Calculations with PBE in VASP 6.6.1 gave the density, mean nearest-neighbour distance and net spin moment per atom shown below for 10 crystals that contain iron.

```
crystal      structure  density (g/cm³)  mean nearest-neighbour distance (Å)  net moment per atom (μB)
TmFe2Ge2        I4/mmm            8.711                                 2.51                      0.74
FeCoB             Pbcm            7.847                                 2.13                      1.00
Mn2Fe4CoNi        Pmmm            8.069                                 2.46                      2.10
FeSb         NiAs type            8.427                                 2.57                      0.63
Fe3W2MoGe2        Pmmm           11.530                                 2.65                      0.81
Zn2FeRu3Ge2       I4mm            9.628                                 2.57                      0.30
Zn2FeRu3Pb2       I4mm           11.524                                 2.66                      0.37
BaFe2P2O8          P-1            4.401                                 1.74                      0.62
FeNi              C2/m            8.375                                 2.46                      1.64
MnFeNi2           Pmmm            8.001                                 2.52                      1.87
```

The extremes of mean nearest-neighbour distance are 2.66 Å for Zn2FeRu3Pb2 and 1.74 Å for BaFe2P2O8. Sorting by mean nearest-neighbour distance shows a tendency: a larger mean nearest-neighbour distance is usually paired with a higher density. MnFeNi2 departs from the tendency relative to FeNi: a larger mean nearest-neighbour distance (2.52 Å against 2.46 Å) with a lower density (8.001 g/cm³ against 8.375 g/cm³). Whether all listed crystals can be made is not established by these calculations. Some are known only on paper.